For 7 crystals of space group P-6m2, the table gives the density of states near the Fermi level, maximum zone-centre phonon frequency without LO shift, lattice parameter a and minimum optical phonon frequency as calculated with r2SCAN+rVV10. The calculations were run in the unnamed code.

```
crystal   DOS within 0.2 eV of the Fermi level (states/eV per atom)  max. phonon at Γ, no LO shift (cm⁻¹)  a (Å)  min. optical phonon at Γ (cm⁻¹)
TaNbP2                                                        0.152                                402.69  3.315                            188.3
Cu2SeS                                                        0.695                                231.10  3.642                             92.2
NbReS4                                                        0.570                                413.75  3.288                             28.2
NbMoS4                                                        0.425                                450.12  3.256                             27.1
TiNbS4                                                        0.470                                399.29  3.337                             26.2
TiMoTe4                                                       0.233                                293.26  3.641                             21.9
ZrWTe2S2                                                      0.559                                408.43  3.328                             21.8
```

The two ends of the minimum optical phonon frequency column are TaNbP2, whose value of 188.3 cm⁻¹ is the highest, and ZrWTe2S2, whose value of 21.8 cm⁻¹ is the lowest. Knowing the minimum optical phonon frequency of a crystal in this set says little about its lattice parameter a.